## Computed energy above the bulk, mean nearest-neighbour distance and minimum direct gap, sheets that contain sulfur

For each of 15 sheets that contain sulfur, the energy above the bulk, mean nearest-neighbour distance and minimum direct gap were calculated with PBE+D3(BJ) using VASP and are given in the table below.

```json
[
  {"crystal": "PtSn2Se4S2", "form": "single layer", "energy above the bulk (J/m²)": 0.39, "mean nearest-neighbour distance (Å)": 2.5428, "minimum direct gap (eV)": 1.206},
  {"crystal": "HfPtS4", "form": "single layer", "energy above the bulk (J/m²)": 0.45, "mean nearest-neighbour distance (Å)": 2.4428, "minimum direct gap (eV)": 1.109},
  {"crystal": "HfS3", "form": "2 layers", "energy above the bulk (J/m²)": 0.42, "mean nearest-neighbour distance (Å)": 2.3333, "minimum direct gap (eV)": 1.127},
  {"crystal": "Pt5Se8S2", "form": "2 layers", "energy above the bulk (J/m²)": 0.67, "mean nearest-neighbour distance (Å)": 2.4743, "minimum direct gap (eV)": 0.367},
  {"crystal": "AlInS3", "form": "2 layers", "energy above the bulk (J/m²)": 0.32, "mean nearest-neighbour distance (Å)": 2.3957, "minimum direct gap (eV)": 1.775},
  {"crystal": "GaTlS2", "form": "single layer", "energy above the bulk (J/m²)": 0.35, "mean nearest-neighbour distance (Å)": 2.4838, "minimum direct gap (eV)": 1.136},
  {"crystal": "AgSO3F", "form": "single layer", "energy above the bulk (J/m²)": 0.29, "mean nearest-neighbour distance (Å)": 1.6126, "minimum direct gap (eV)": 2.335},
  {"crystal": "WMoTe3S", "form": "2 layers", "energy above the bulk (J/m²)": 0.60, "mean nearest-neighbour distance (Å)": 2.5638, "minimum direct gap (eV)": 0.837},
  {"crystal": "ZrSn2S6", "form": "2 layers", "energy above the bulk (J/m²)": 0.35, "mean nearest-neighbour distance (Å)": 2.5666, "minimum direct gap (eV)": 1.285},
  {"crystal": "SiSeS", "form": "single layer", "energy above the bulk (J/m²)": 0.37, "mean nearest-neighbour distance (Å)": 2.3734, "minimum direct gap (eV)": 1.418},
  {"crystal": "Pt2SnSe5S", "form": "single layer", "energy above the bulk (J/m²)": 0.49, "mean nearest-neighbour distance (Å)": 2.5018, "minimum direct gap (eV)": 1.287},
  {"crystal": "ZrS2", "form": "4 layers", "energy above the bulk (J/m²)": 0.43, "mean nearest-neighbour distance (Å)": 2.5581, "minimum direct gap (eV)": 1.596},
  {"crystal": "W4TeS7", "form": "2 layers", "energy above the bulk (J/m²)": 0.58, "mean nearest-neighbour distance (Å)": 2.4344, "minimum direct gap (eV)": 1.112},
  {"crystal": "TiS3", "form": "2 layers", "energy above the bulk (J/m²)": 0.47, "mean nearest-neighbour distance (Å)": 2.2473, "minimum direct gap (eV)": 0.274},
  {"crystal": "HfPt2Se5S", "form": "single layer", "energy above the bulk (J/m²)": 0.48, "mean nearest-neighbour distance (Å)": 2.5102, "minimum direct gap (eV)": 1.037}
]
```

Most crystals with a higher energy above the bulk show a smaller minimum direct gap. ZrS2 departs from the tendency relative to GaTlS2: a higher energy above the bulk (0.43 J/m² against 0.35 J/m²) with a larger minimum direct gap (1.596 eV against 1.136 eV). Pt5Se8S2 has the highest energy above the bulk in the table, 0.67 J/m², and AgSO3F the lowest, 0.29 J/m².